# Point defects in crystals that contain oxygen: maximum shift of a host atom and density of states near the Fermi level

The table lists 15 point defects in crystals that contain oxygen with their maximum shift of a host atom and density of states near the Fermi level. All values were calculated with PBEsol in the unnamed code.

```
crystal,crystal structure,defect,max. shift of a host atom (Å),DOS within 0.4 eV of the Fermi level (states/eV per atom)
HfTi2NbO8,Cm,"Ti interstitial, cell of 37 atoms",2.576,0.370
Sc6In2O,Fm-3m,"In interstitial, cell of 37 atoms",1.252,0.998
Ag2P2O7,C2/m,"O vacancy (site 3 of 3), cell of 32 atoms",1.165,0.305
IrO2,I4_1/amd,"Ir interstitial, cell of 31 atoms",0.998,0.440
Sr2VO4,I4/mmm,"V interstitial, cell of 36 atoms",0.370,0.300
Ba6Bi3O2,I4/mmm,"O vacancy, cell of 32 atoms",0.358,0.450
Nb2VWO8,Cmm2,"Nb vacancy (site 2 of 2), cell of 23 atoms",0.355,0.254
Ba2NaTa3O9,P-3m1,"Ba vacancy, cell of 29 atoms",0.241,0.164
CuBiTeO,P4/nmm,"Cu-on-Te antisite, cell of 32 atoms",0.210,0.221
MoO3,ReO3 type,"Mo interstitial, cell of 33 atoms",0.174,0.384
SrCu2O3,Cmmm,"Li interstitial, cell of 37 atoms",0.139,0.307
Al2NiO4,spinel,"Ni vacancy, cell of 27 atoms",0.076,0.285
NbO,Pm-3m,"Nb vacancy, cell of 23 atoms",0.067,0.376
Zr4O,R-3,"O vacancy (site 1 of 2), cell of 29 atoms",0.040,0.737
Ti6NO2,P-31m,"O vacancy, cell of 26 atoms",0.037,0.693
```

The largest value of the maximum shift of a host atom is 2.576 Å, for the Ti interstitial in HfTi2NbO8. The smallest is 0.037 Å, for the O vacancy in Ti6NO2. These data show no clear dependence of the density of states near the Fermi level on the maximum shift of a host atom.